The table lists 12 crystals of space group Fd-3m with their longitudinal speed of sound, Debye temperature, bulk modulus and density. All values were calculated with PET-OMat-S in UPET 0.3.1.

\begin{tabular}{lrrrr}
\hline
crystal & longitudinal speed of sound (km/s) & elastic Debye temperature (K) & bulk modulus (GPa) & density (g/cm³) \\
\hline
Si3N4 & 12.676 & 1279.44 & 302.20 & 3.946 \\
YScN2 & 8.139 & 693.37 & 170.23 & 5.121 \\
Zr3N4 & 7.258 & 520.33 & 194.02 & 5.697 \\
TiCrN2 & 8.030 & 694.79 & 226.19 & 5.805 \\
Co3O4 & 7.036 & 562.42 & 191.99 & 5.934 \\
FeNiO2 & 5.874 & 377.49 & 162.55 & 6.081 \\
Ge3N4 & 8.152 & 757.80 & 209.58 & 6.347 \\
RbRe2O6 & 5.788 & 448.89 & 122.37 & 6.681 \\
Sn3N4 & 6.247 & 501.81 & 153.99 & 7.174 \\
Zn2Re2O7 & 5.501 & 417.59 & 150.61 & 7.792 \\
Co & 5.674 & 444.42 & 172.90 & 8.584 \\
Pd & 4.570 & 303.89 & 150.93 & 10.921 \\
\hline
\end{tabular}

At the top of the range lies Pd, with a density of 10.921 g/cm³. At the bottom lies Si3N4, with 3.946 g/cm³. An inverse trend is visible. Crystals with a higher density mostly show a lower longitudinal speed of sound. Not every pair follows this. Ge3N4 has a density of 6.347 g/cm³, and Zr3N4 one of 5.697 g/cm³. The longitudinal speed of sound of Ge3N4 is higher, however, at 8.152 km/s compared with 7.258 km/s. Consider the 6 crystals that contain nitrogen. Their mean density is 5.682 g/cm³. The remaining crystals average 7.665 g/cm³.